Values of change in volume per atom and substitution energy for 8 beryllium-doped crystals follow. They were calculated with PET-OMat-S in UPET 0.3.1.

| crystal | crystal structure | defect | change in volume (%) | substitution energy (eV) |
|---|---|---|---|---|
| CdS | zinc blende | Be-doped, cell of 32 atoms | -3.6 | -0.4 |
| InP | zinc blende | Be-doped, cell of 32 atoms | -3.3 | 0.4 |
| Ga2InAs3 | Pmm2 | Be-doped, cell of 24 atoms | -2.8 | 0.5 |
| LiTaO3 | R3c | Be-doped, cell of 40 atoms | -2.3 | 0.5 |
| ZnTe | zinc blende | Be-doped, cell of 32 atoms | -1.6 | 0.3 |
| SiC | P6_3mc | Be-doped, cell of 48 atoms | -0.2 | 3.3 |
| SiO2 | P4_2/mnm | Be-doped, cell of 48 atoms | 0.2 | 5.1 |
| SnS2 | I4_1/amd | Be-doped, cell of 24 atoms | 2.0 | 1.4 |

Where the change in volume per atom is larger, the substitution energy is mostly higher as well. The trend does not hold for Be-doped ZnTe and Be-doped Ga2InAs3. Be-doped ZnTe has the larger change in volume per atom, -1.6 % against -2.8 %, but its substitution energy is lower, 0.3 eV against 0.5 eV. Be-doped SnS2 has the largest change in volume per atom (2.0 %), Be-doped CdS the smallest change in volume per atom (-3.6 %).

Each defect is neutral, and its energy assumes exchange of atoms with the pure elements.